## Point defects in crystals that contain tungsten: computed distance to the site's neighbours, density of states near the Fermi level and change in volume per atom

The following table holds the distance to the site's neighbours, density of states near the Fermi level and change in volume per atom of 11 point defects in crystals that contain tungsten. All values come from calculations with PBEsol in VASP.

```
crystal	crystal structure	defect	mean distance to neighbours (Å)	DOS within 0.4 eV of the Fermi level (states/eV per atom)	change in volume (%)
TaW	Cmmm	25% Fe	2.75	0.69	-3.494
ReWO6	P4/mmm	8.33% Cl	2.34	0.24	-0.362
Ta3W4Mo	Pmm2	8.33% Nb	2.86	0.77	-0.017
Ta2WMoSi8	Cmm2	25% Nb	2.65	0.25	0.018
WMo	CsCl type	6.25% Nb	2.74	0.53	0.355
W2SiGeO8	Cmmm	12.5% N	1.75	0.19	0.396
WMoSi4	Cmme	4.17% Ge	2.64	0.13	0.462
WSi2	I4/mmm	5.56% Sn, +2% biaxial strain in the (001) plane	2.71	0.14	1.158
WSiC2	P3m1	P-doped, cell of 32 atoms	2.20	0.32	3.053
Ta2WMo2	I4mm	25% Pb	2.87	0.77	3.144
NbW2CN2	P-6m2	As-doped, cell of 24 atoms	2.37	0.28	5.163
```

In most cases a higher density of states near the Fermi level comes with a larger distance to the site's neighbours. P-doped WSiC2 departs from this tendency. Its density of states near the Fermi level is higher than that of WSi2 with 5.56% Sn (0.32 states/eV per atom against 0.14 states/eV per atom), but its distance to the site's neighbours is smaller (2.20 Å against 2.71 Å). The mean distance to the site's neighbours is 2.75 Å among the 5 crystals that contain molybdenum and 2.35 Å among the others.